Young's modulus, bulk modulus and band gap computed for a set of crystals that contain zinc

Calculations with PBE+D3(BJ) in CP2K 2026.2 gave the Young's modulus, bulk modulus and band gap of the 13 crystals that contain zinc listed here.

```
crystal       structure  Young's modulus (GPa)  bulk modulus (GPa)  band gap (eV)
Mg3ZnO4           Pm-3m                 281.86               160.5          2.154
Mg3ZnO4          P4/mmm                 279.40               161.1          2.465
ZnGeN2              R3m                 194.68               150.4          0.000
ZnSnN2              R3m                 152.76               127.9          0.000
Mg4ZnSe5           I4/m                 115.90                66.6          0.917
LiZnAs     half-Heusler                 108.96                60.8          0.749
Zn3SeS2           I-4m2                  80.69                71.8          1.711
ZnAg          CsCl type                  80.33               111.2          0.000
ZnAu          CsCl type                  66.95               138.7          0.000
Zn4TeS3              Cm                  66.41                64.1          0.840
ZnHgS2           P6_3mc                  55.12                63.5          0.386
ZnCd2SeS2          P3m1                  46.49                57.1          0.676
ZnHgSe2            P3m1                  46.00                53.2          0.000
```

A higher Young's modulus generally went together with a higher bulk modulus. One exception was Mg4ZnSe5: its Young's modulus was higher than that of ZnAu (115.90 GPa against 66.95 GPa), yet its bulk modulus was lower (66.6 GPa against 138.7 GPa).